### Table of calculated density of states near the Fermi level, degree of spin polarisation near the Fermi level and maximum atomic spin moment: crystals that contain ruthenium

We calculate the density of states near the Fermi level, degree of spin polarisation near the Fermi level and maximum atomic spin moment of 10 crystals that contain ruthenium with LDA, using SIESTA 5.4.2, and collect the values in the table below. A relaxation with PBEsol precedes these calculations and supplies the crystal structures. The mean atomic mass in the table follows from the formula and is not a calculated result.

```
crystal             structure  mean atomic mass (u)  DOS within 0.2 eV of the Fermi level (states/eV per atom)  degree of spin polarisation (%)  max. spin moment of an atom (μB)
Sr2ZrRuO6              P4/mmm                  46.4                                                        0.5                             1.35                              0.00
CoIr3Ru2                 Amm2                 139.6                                                        1.1                             0.30                              0.56
Sr2TaRuO6              P4/mmm                  55.3                                                        0.3                            13.80                              0.57
RuPbO3       cubic perovskite                  71.3                                                        0.8                             3.48                              0.63
Co3NiPtRu5               P4mm                  93.6                                                        1.4                             0.02                              0.64
CoRu                       Pm                  80.0                                                        1.4                             2.67                              1.12
HfRuPb2O6                I4/m                  79.0                                                        0.4                            59.23                              1.28
Sr2ZrRuO6                I4/m                  46.4                                                        0.3                            68.72                              1.30
Ca2HfRuO6                I4/m                  45.6                                                        0.3                            85.30                              1.32
Mn3PtRu2Sb3              P3m1                 103.0                                                        0.7                            15.65                              3.57
```

Crystals with a larger maximum atomic spin moment mostly have a higher degree of spin polarisation near the Fermi level as well. Counter to this tendency, the degree of spin polarisation near the Fermi level of Co3NiPtRu5 (0.02 %) is lower than that of Sr2ZrRuO6 (P4/mmm) (1.35 %), even though the maximum atomic spin moment of Co3NiPtRu5 is larger (0.64 μB vs 0.00 μB). The maximum atomic spin moment ranges from 0.00 μB for Sr2ZrRuO6 (P4/mmm) to 3.57 μB for Mn3PtRu2Sb3.